### Crystals of space group Cmmm that contain nickel compared by densities of states near the Fermi level

Below are calculated values of densities of states near the Fermi level for 11 crystals of space group Cmmm that contain nickel. The calculations used LAK in VASP. PBEsol was used for the preceding structure relaxation. Unlike the other columns, the mean atomic mass follows directly from the formula.

```
crystal	mean atomic mass (u)	DOS within 0.2 eV of the Fermi level (states/eV per atom)
Al4Ni3Pt	59.89	0.39
FeNi3	57.98	0.71
CrNiF4	31.11	0.76
LaAl2Ni	62.89	0.66
Y2MgCdNi	74.64	0.74
Ni3Pt	92.79	0.55
Ga4Ni3Pt	81.26	0.40
Ni3PtSi4	60.44	0.28
Y2MgNiAu	91.56	0.67
Ni3PtGe4	82.71	0.43
MnNi2Pt	91.85	0.49
```

In this set, the mean atomic mass does not follow the density of states near the Fermi level in any clear way. Split the table into the 6 crystals that contain platinum and the rest. The mean density of states near the Fermi level is 0.42 states/eV per atom for the first group and 0.71 states/eV per atom for the second.